## Calculated Young's modulus, density of states near the Fermi level and bulk modulus of crystals of space group Amm2

The table lists the Young's modulus, density of states near the Fermi level and bulk modulus of 10 crystals of space group Amm2, which we calculate with PBE in the unnamed code.

\begin{tabular}{lrrr}
\hline
crystal & Young's modulus (GPa) & DOS within 0.2 eV of the Fermi level (states/eV per atom) & bulk modulus (GPa) \\
\hline
VFeB2 & 461.0 & 0.547 & 265 \\
ScNb2VB4 & 407.4 & 0.472 & 218 \\
Sr4In2PN & 36.9 & 0.501 & 27 \\
IrMoO5 & 212.7 & 0.278 & 198 \\
Pd4Pt2Si2Ge & 117.1 & 0.216 & 160 \\
Ti3Co2NiSi3 & 257.6 & 0.781 & 182 \\
Ti3CoPd2Ge3 & 171.3 & 0.780 & 155 \\
Zr3TiN2 & 237.7 & 0.522 & 179 \\
VW2N3 & 512.3 & 0.516 & 355 \\
CdCu3SeS3 & 40.1 & 0.804 & 67 \\
\hline
\end{tabular}

The density of states near the Fermi level spans from 0.216 states/eV per atom for Pd4Pt2Si2Ge to 0.804 states/eV per atom for CdCu3SeS3. The density of states near the Fermi level does not follow the bulk modulus in any clear way across these crystals. Averaging over the 3 crystals that contain titanium, we obtain a density of states near the Fermi level of 0.694 states/eV per atom. The remaining crystals average 0.476 states/eV per atom.